**Band gap, effective electron mass and effective hole mass in a set of crystals that contain selenium**

We calculated the band gap, effective electron mass and effective hole mass of 6 crystals that contain selenium with PBE+U, using VASP 6.6.1. The table shows the results. Before these calculations, the structures were relaxed with a different method, r2SCAN.

<table>
<tr><th>crystal</th><th>structure</th><th>band gap (eV)</th><th>electron mass (mₑ)</th><th>hole mass (mₑ)</th></tr>
<tr><td>CaGa2Se4</td><td>I-4</td><td>2.305</td><td>0.240</td><td>1.0</td></tr>
<tr><td>Mg3Zn2HgSe2S4</td><td>Cm</td><td>1.373</td><td>0.187</td><td>0.5</td></tr>
<tr><td>ZnGa2Se4</td><td>I-4</td><td>1.616</td><td>0.145</td><td>0.3</td></tr>
<tr><td>Ga2CdSe4</td><td>I-4</td><td>1.460</td><td>0.142</td><td>0.3</td></tr>
<tr><td>Zn2Cd3Se2S3</td><td>R3m</td><td>0.829</td><td>0.118</td><td>0.4</td></tr>
<tr><td>Ga2HgSe4</td><td>I-4</td><td>0.996</td><td>0.114</td><td>0.2</td></tr>
</table>

As a tendency, the effective electron mass increases with the effective hole mass, so crystals with a larger effective hole mass mostly show a larger effective electron mass. Zn2Cd3Se2S3 goes against this tendency: its effective hole mass is larger than that of ZnGa2Se4 (0.4 mₑ against 0.3 mₑ), yet its effective electron mass is smaller (0.118 mₑ against 0.145 mₑ). Among these crystals, the effective hole mass is largest for CaGa2Se4 (1.0 mₑ) and smallest for Ga2HgSe4 (0.2 mₑ).